## Minimum direct gaps of crystals that contain zinc

For 6 crystals that contain zinc we calculated the minimum direct gaps with PBEsol, using Quantum ESPRESSO. The results are collected in the table below. All calculations were carried out on structures relaxed beforehand with PBE. Mean atomic masses were computed from the chemical formulae and do not depend on the calculations.

| crystal | mean atomic mass (u) | minimum direct gap (eV) |
|---|---|---|
| ZnSiN2 (Pna2_1) | 30.4 | 3.432 |
| MgZnO2 (Cm) | 30.4 | 1.810 |
| ScZnInO4 (R3m) | 41.3 | 1.688 |
| MgZn2CdO4 (P3m1) | 41.4 | 0.373 |
| MgZn2TeS2 (Imm2) | 57.8 | 1.103 |
| CaZn2TeS2 (Imm2) | 60.4 | 0.744 |

At 3.432 eV, the minimum direct gap of ZnSiN2 is the largest in the set. The smallest value, 0.373 eV, belongs to MgZn2CdO4. Broadly speaking, the mean atomic mass and the minimum direct gap move in opposite directions: where the former is higher, the latter is usually smaller.

This tendency is not without exceptions. MgZn2TeS2 has a higher mean atomic mass than MgZn2CdO4 (57.8 u against 41.4 u), yet its minimum direct gap is larger (1.103 eV against 0.373 eV). ScZnInO4 and MgZn2CdO4 are almost indistinguishable in mean atomic mass (41.3 u against 41.4 u), yet their minimum direct gap differs substantially, being 1.688 eV for ScZnInO4 and 0.373 eV for MgZn2CdO4.